**Fermi velocity and density of states near the Fermi level for a set of crystals of the CsCl type**

Here we list Fermi velocity and density of states near the Fermi level for 6 crystals of the CsCl type. The calculations used PBEsol and were run in FLEUR. Structure relaxation was done with r2SCAN prior to the calculations listed here. The mean atomic mass is given by the formula of each crystal. It is not a result of the calculations.

```
crystal	mean atomic mass (u)	mean Fermi velocity (×10⁵ m/s)	DOS within 0.2 eV of the Fermi level (states/eV per atom)
GeSb	97.19	14.196	0.53
LuAu	185.97	7.195	0.49
SrCd	100.02	5.699	0.71
TiW	115.85	4.472	1.67
YAs	81.91	3.673	0.59
CoSi	43.51	2.467	0.90
```

As a rule of thumb, a higher density of states near the Fermi level comes with a lower Fermi velocity in this table. Some crystals do not follow it. Compare GeSb and LuAu. GeSb has the higher density of states near the Fermi level, 0.53 states/eV per atom against 0.49 states/eV per atom. But its Fermi velocity is higher, 14.196 ×10⁵ m/s against 7.195 ×10⁵ m/s. The Fermi velocity is highest for GeSb and lowest for CoSi. The values are 14.196 ×10⁵ m/s and 2.467 ×10⁵ m/s.